Below you find the density and mean nearest-neighbour distance for 10 crystals that contain antimony. The numbers are calculated values. We used PBEsol in GPAW 26.7.0. Unlike the other columns, the mean atomic mass depends only on the formula.

```
crystal     structure  density (g/cm³)  mean nearest-neighbour distance (Å)  mean atomic mass (u)
GaB3SbAs3         R3m            5.522                               2.1798                 56.08
Li2AgSb         F-43m            5.753                               2.8366                 60.88
CuSbS2           P3m1            4.833                               2.3450                 62.36
AlIn3SbP3        Aem2            4.697                               2.4747                 73.27
Ga3SbAs2        I-4m2            5.363                               2.5076                 80.13
MgMnSb2        P4/nmm            6.256                               2.8319                 80.69
Na7Pt4Sb           R3            5.727                               2.7264                 88.58
Ga4GeSb2Te         Cm            5.423                               2.5454                 90.33
GeSb2Te4        I-4m2            6.431                               2.9611                118.08
InSb             Cmcm            7.343                               2.9830                118.29
```

The largest mean nearest-neighbour distance belongs to InSb (2.9830 Å). The smallest mean nearest-neighbour distance belongs to GaB3SbAs3 (2.1798 Å). Compare the density with the mean nearest-neighbour distance. On the whole, a higher density comes with a larger mean nearest-neighbour distance. The tendency does not always hold. For GaB3SbAs3 the density is 5.522 g/cm³, for AlIn3SbP3 it is 4.697 g/cm³. The mean nearest-neighbour distance of GaB3SbAs3 is 2.1798 Å, which is smaller than the 2.4747 Å of AlIn3SbP3.